The following values of change in volume per atom, maximum gap near the Fermi level, substitution energy and distance to the site's neighbours for 8 point defects in crystals that contain tellurium are calculated, not measured. The calculations used r2SCAN+rVV10 as implemented in VASP.

```
crystal      crystal structure                      defect  change in volume (%)  max. gap near the Fermi level (eV)  substitution energy (eV)  mean distance to neighbours (Å)
GeBi2Te4                  R-3m  Br-doped, cell of 28 atoms                  -0.1                                 0.8                     -0.16                             3.10
Sc2Ge2Te5                P-3m1  As-doped, cell of 36 atoms                  -1.9                                 0.6                      0.50                             2.74
WTe2                  P6_3/mmc  As-doped, cell of 24 atoms                  -2.0                                 0.6                      0.65                             2.52
Mo4Te5Se3                   Pm   S-doped, cell of 24 atoms                  -0.8                                 0.6                     -0.31                             2.44
SnSb2Te4                  R-3m  Se-doped, cell of 28 atoms                  -1.1                                 0.4                     -0.11                             2.82
SnPbTe2                   Amm2  Al-doped, cell of 24 atoms                  -0.8                                 0.4                      0.44                             2.80
Ge2Sn2Te3Se                 Pm  Bi-doped, cell of 32 atoms                  -0.5                                 0.3                      0.84                             3.29
GeSb4Te7                 P-3m1  Pb-doped, cell of 48 atoms                  -0.6                                 0.2                     -0.46                             3.17
```

The distance to the site's neighbours is largest for Bi-doped Ge2Sn2Te3Se, at 3.29 Å, and smallest for S-doped Mo4Te5Se3, at 2.44 Å. Crystals with a larger distance to the site's neighbours generally have a larger change in volume per atom as well, though not without exception.

As-doped Sc2Ge2Te5 does not follow this pattern: its distance to the site's neighbours is larger than that of S-doped Mo4Te5Se3 (2.74 Å against 2.44 Å), yet its change in volume per atom is smaller (-1.9 % against -0.8 %). Crystals that contain germanium, of which there are 4, have a mean distance to the site's neighbours of 3.08 Å. The rest average 2.65 Å. The defects are neutral, and their energies are for atoms exchanged with the pure elements.